Listed below are the calculated mean nearest-neighbour distance, formation energy and density of 9 crystals of space group P-3m1 that contain sulfur. The calculations were done with PBEsol in CP2K. No calculation is needed for the mean atomic mass, which follows from the formula.

| crystal | mean nearest-neighbour distance (Å) | mean atomic mass (u) | formation energy (eV/atom) | density (g/cm³) |
|---|---|---|---|---|
| LiTiS2 | 2.47 | 29.7 | -1.5540 | 3.20 |
| AlAuS2 | 2.52 | 72.0 | -0.4293 | 6.97 |
| Al2GaInS6 | 2.40 | 43.1 | -0.7678 | 3.61 |
| CdPb2S3 | 2.86 | 103.8 | -0.5908 | 7.06 |
| Bi2SbS3 | 2.93 | 106.0 | -0.1339 | 7.21 |
| Nb4BCS2 | 2.32 | 57.3 | -0.9625 | 6.92 |
| Ge3SeS2 | 2.72 | 60.2 | -0.3396 | 4.90 |
| Hf2SN2 | 2.23 | 83.4 | -2.0609 | 10.04 |
| Hf2As2S | 2.61 | 107.8 | -0.8159 | 8.11 |

At the two ends of the range in mean nearest-neighbour distance are Bi2SbS3, with 2.93 Å, and Hf2SN2, with 2.23 Å. In most cases, a larger mean nearest-neighbour distance goes together with a higher formation energy. The trend does not hold for LiTiS2 and Al2GaInS6. Although LiTiS2 has the larger mean nearest-neighbour distance of the two (2.47 Å against 2.40 Å), its formation energy is lower than that of Al2GaInS6 (-1.5540 eV/atom against -0.7678 eV/atom).